# Computed change in volume per atom and density of states near the Fermi level, point defects in crystals that contain tungsten

Calculated values of change in volume per atom and density of states near the Fermi level follow for 16 point defects in crystals that contain tungsten. Method: r2SCAN. Program: unnamed code.

```
crystal    crystal structure                                                               defect  change in volume (%)  DOS within 0.4 eV of the Fermi level (states/eV per atom)
VWN2                    Pmm2                                           Ti-doped, cell of 32 atoms                 0.590                                                      0.412
Hf3W3C5                   Cm                                                                20% B                 2.069                                                      0.274
Al5W                  P6_322                                           Si-doped, cell of 36 atoms                −0.520                                                      0.196
Ta2WMoP4                Amm2                                           Te-doped, cell of 24 atoms                 3.036                                                      0.326
TaW                     P2/m                                            V-doped, cell of 32 atoms                −0.791                                                      0.745
WN                  wurtzite                                           Sb-doped, cell of 36 atoms                 2.041                                                      0.491
W2Mo3Si3                Ibam                                                             8.33% Bi                 3.190                                                      0.579
Al2WMo5                P-4m2                                           Mn-doped, cell of 32 atoms                −1.033                                                      0.458
WMo2                    C2/m                                                             6.25% Pb                 1.764                                                      0.526
HfWO4                     Pc                                            F-doped, cell of 24 atoms                 0.979                                                      0.326
WB2                 P6_3/mmc                                                             12.5% Ga                11.268                                                      0.361
Nb4WMo3               P4/mmm                                           Mn-doped, cell of 32 atoms                −0.800                                                      0.666
Hf2Nb3WN6               P3m1                                                             16.7% Ta                −0.071                                                      0.290
RuWO5                   Amm2                      10% N, +0.75% biaxial strain in the (100) plane                −0.631                                                      0.257
W2B                   I4/mcm                                           Mo-doped, cell of 24 atoms                −0.052                                                      0.508
Nb3W                    Pmmm  Re-doped, −0.8% biaxial strain in the (100) plane, cell of 32 atoms                −0.574                                                      0.890
```

In this set, the density of states near the Fermi level does not follow the change in volume per atom in any clear way. The density of states near the Fermi level ranges from 0.196 states/eV per atom for Si-doped Al5W to 0.890 states/eV per atom for Re-doped Nb3W.